### Longitudinal speed of sound, transverse speed of sound and bulk modulus across crystals of three elements

Below are calculated longitudinal speed of sound, transverse speed of sound and bulk modulus for 16 crystals of three elements. Method: PET-OMAD-S, program: UPET. Mean atomic mass is listed for reference. It follows from the formula.

| crystal | mean atomic mass (u) | longitudinal speed of sound (km/s) | transverse speed of sound (km/s) | bulk modulus (GPa) |
|---|---|---|---|---|
| Sc2AlN3 (Cmc2_1) | 26.49 | 8.459 | 4.5 | 163.9 |
| Ca3CdF8 (Pm-3m) | 32.05 | 5.963 | 3.1 | 92.6 |
| YScN2 (P2/m) | 40.47 | 8.252 | 5.1 | 177.4 |
| SrHCl (P4/nmm) | 41.36 | 4.514 | 2.6 | 41.9 |
| MgSiAs2 (P3m1) | 50.56 | 4.578 | 2.2 | 51.1 |
| LuYMg6 (P4/mmm) | 51.21 | 4.262 | 2.2 | 40.9 |
| Zr3NbC4 (Pm-3m) | 51.83 | 7.819 | 4.7 | 227.4 |
| In2PN (R3m) | 68.66 | 4.829 | 2.5 | 85.6 |
| Ta3VN4 (P-6m2) | 81.23 | 6.666 | 3.9 | 314.9 |
| LaScAs2 (P4/mmm) | 83.43 | 4.279 | 2.3 | 63.9 |
| ZrTa3Si4 (Pmm2) | 93.30 | 5.146 | 2.6 | 163.9 |
| Hf6CN5 (C2/m) | 96.08 | 5.893 | 3.4 | 261.7 |
| Cd2TeS (Pmn2_1) | 96.12 | 3.538 | 1.7 | 48.1 |
| InCuAg2 (Pmn2_1) | 98.53 | 3.691 | 1.6 | 102.3 |
| Ga3CdPt2 (Pn-3m) | 118.62 | 3.578 | 1.2 | 115.1 |
| Au3Pd2Ir (C2/m) | 166.00 | 3.908 | 1.7 | 198.2 |

As a rule, though with exceptions, the longitudinal speed of sound is higher where the transverse speed of sound is higher. Compare SrHCl and In2PN: SrHCl has a transverse speed of sound of 2.6 km/s and In2PN one of 2.5 km/s, so SrHCl has the higher transverse speed of sound. Its longitudinal speed of sound is lower, though: 4.514 km/s for SrHCl, 4.829 km/s for In2PN.